**Calculated formation energy and density of crystals of space group Cm**

Calculations with HSE06 in VASP 6.6.1 were made for 7 crystals of space group Cm, and the formation energy and density obtained from them are listed below. The column with the mean atomic mass did not come from the calculations but from the formulas.

```
crystal	formation energy (eV/atom)	mean atomic mass (u)	density (g/cm³)
GaBiO3	-1.557	65	8.23
Ga4Te2SeS3	-0.664	71	4.37
Cd4TeSeS2	-0.677	90	5.21
Ge4Te3Se	-0.079	94	5.88
InBiO3	-1.362	74	7.52
AlBiO3	-2.141	57	7.90
MgZn2Al3Sb3Te3	-0.497	82	4.55
```

The highest formation energy in the table was that of Ge4Te3Se, −0.079 eV/atom, and the lowest was that of AlBiO3, −2.141 eV/atom. The mean atomic mass and the formation energy went largely together: a higher mean atomic mass usually came with a higher formation energy.

One exception was Cd4TeSeS2: its mean atomic mass was higher than that of Ga4Te2SeS3 (90 u against 71 u), yet its formation energy, −0.677 eV/atom, was lower than the −0.664 eV/atom of Ga4Te2SeS3. The formation energy increased step by step along the series AlBiO3 −2.141 eV/atom, GaBiO3 −1.557 eV/atom, InBiO3 −1.362 eV/atom, in which one element moved down its group and nothing else changed. Splitting the table into the 4 crystals that contain tellurium and the rest gave mean values of the formation energy of −0.479 eV/atom and −1.687 eV/atom, respectively.